Crystals that contain nitrogen compared by mean nearest-neighbour distance and density

The values in the following table, the mean nearest-neighbour distance and density of 10 crystals that contain nitrogen, were obtained from PET-OMat-S calculations in UPET 0.3.1. The mean atomic mass needs no calculation of the crystal, since it follows from the formula alone.

| crystal | mean atomic mass (u) | mean nearest-neighbour distance (Å) | density (g/cm³) |
|---|---|---|---|
| VMo2N3 (P-6m2) | 47 | 2.1342 | 8.198 |
| Hf3Nb2N5 (R-3m) | 79 | 2.2401 | 11.515 |
| AlB5N6 (P31m) | 14 | 1.5958 | 3.435 |
| ZrIn3CN3 (Pm-3m) | 61 | 2.3641 | 7.693 |
| Li2AlAgN2 (Pmn2_1) | 29 | 1.9995 | 4.568 |
| ScTiN2 (Pmmn) | 30 | 2.1514 | 4.795 |
| TiPbAsN (P3m1) | 86 | 2.3296 | 7.130 |
| Hf3NbN4 (R-3m) | 86 | 2.2418 | 12.355 |
| WMoN2 (Pnnm) | 77 | 2.1864 | 12.638 |
| Ba3PN (Pm-3m) | 91 | 2.9517 | 4.683 |

Crystals with a higher mean atomic mass tend to have a larger mean nearest-neighbour distance as well. Not every pair fits, however. Compared with ZrIn3CN3, Hf3Nb2N5 has the higher mean atomic mass, 79 u against 61 u, and still its mean nearest-neighbour distance of 2.2401 Å is smaller than the 2.3641 Å of ZrIn3CN3.